Distance to the site's neighbours, substitution energy, maximum gap near the Fermi level and change in volume per atom of chlorine-doped crystals: calculated values

Please find below the distance to the site's neighbours, substitution energy, maximum gap near the Fermi level and change in volume per atom of 9 chlorine-doped crystals, which I calculated with PBE in CP2K 2026.2.

| crystal | crystal structure | defect | mean distance to neighbours (Å) | substitution energy (eV) | max. gap near the Fermi level (eV) | change in volume (%) |
|---|---|---|---|---|---|---|
| SnSiO4 | Cmmm | Cl-doped, cell of 24 atoms | 2.178 | 5.733 | 0.475 | 8.079 |
| SiGeO4 | C2 | Cl-doped, cell of 36 atoms | 2.254 | 4.918 | 3.789 | 4.795 |
| La2O3 | P-3m1 | Cl-doped, cell of 30 atoms | 2.776 | 4.580 | 3.527 | 3.900 |
| Mg3CdO4 | P4/mmm | Cl-doped, −1% biaxial strain in the (001) plane, cell of 32 atoms | 2.563 | 4.225 | 0.480 | 12.274 |
| Sr2ZrTiO6 | I4/m | Cl-doped, cell of 40 atoms | 2.438 | 3.705 | 2.584 | 3.169 |
| Ge2SnTe2Se | P3m1 | Cl-doped, cell of 24 atoms | 2.863 | 0.087 | 0.268 | -0.836 |
| PbS | I4/mmm | Cl-doped, −0.5% biaxial strain in the (001) plane, cell of 32 atoms | 3.117 | -0.204 | 0.226 | 0.428 |
| Pb3SeS2 | I4/mmm | Cl-doped, cell of 30 atoms | 3.208 | -0.286 | 0.408 | 1.174 |
| PbSbS2Br | C2/m | Cl-doped, cell of 30 atoms | 3.030 | -0.387 | 0.985 | 2.380 |

Of the crystals in the table, Cl-doped Pb3SeS2 has the largest distance to the site's neighbours, at 3.208 Å, and Cl-doped SnSiO4 has the smallest distance to the site's neighbours, at 2.178 Å. The substitution energy and the distance to the site's neighbours tend to move in opposite directions: crystals with a higher substitution energy mostly show a smaller distance to the site's neighbours. An exception can be seen in Cl-doped La2O3, whose substitution energy (4.580 eV) is higher than that of Cl-doped Sr2ZrTiO6 (3.705 eV), while its distance to the site's neighbours (2.776 Å) is larger than that of Cl-doped Sr2ZrTiO6 (2.438 Å). Averaged over the 5 crystals that contain oxygen, the distance to the site's neighbours is 2.442 Å. For the remaining crystals it is 3.054 Å. For clarity, the defects carry no charge, and the energies assume that atoms are exchanged with the pure elements.